Results for crystals that contain oxygen: refractive index at 193 nm and median optical transition energy

For 7 crystals that contain oxygen, the refractive index at 193 nm and median optical transition energy were calculated with r2SCAN (shifted to the DD-RSH-CAM gap) using VASP. The results are collected in the following table. Unlike the other columns, the mean atomic mass is derived from the formula alone and was not calculated.

```
crystal	refractive index at 193 nm	mean atomic mass (u)	median optical transition energy (eV)
BaHfP2O8 (P-3m1)	1.7	42	15.908
BaHfAs2O8 (P-3m1)	1.8	49	14.135
Ca2GeO4 (I4/mmm)	2.0	31	12.969
Li3TaO4 (I-43m)	2.1	33	12.776
BaHfSb2O8 (P-3m1)	2.0	57	12.271
Li3NbO4 (I-43m)	2.2	22	11.938
Zr3HfO8 (I-42m)	2.5	48	11.107
```

No crystal in the table exceeds the median optical transition energy of BaHfP2O8, which is 15.908 eV, and none falls below that of Zr3HfO8, which is 11.107 eV. As a rule, the crystals whose median optical transition energy is higher are those whose refractive index at 193 nm is lower. The tendency is not without exceptions.

The tendency does not hold for Li3TaO4 and BaHfSb2O8: with 12.776 eV the median optical transition energy of Li3TaO4 is higher than the 12.271 eV of BaHfSb2O8, while the refractive index at 193 nm of Li3TaO4, 2.1, is higher than that of BaHfSb2O8, 2.0. The mean median optical transition energy is 14.105 eV for the 3 crystals that contain barium and 12.197 eV for all other crystals in the table. The sequence BaHfP2O8 15.908 eV, BaHfAs2O8 14.135 eV, BaHfSb2O8 12.271 eV replaces one element by the next heavier member of its group, and the median optical transition energy decreases at every step.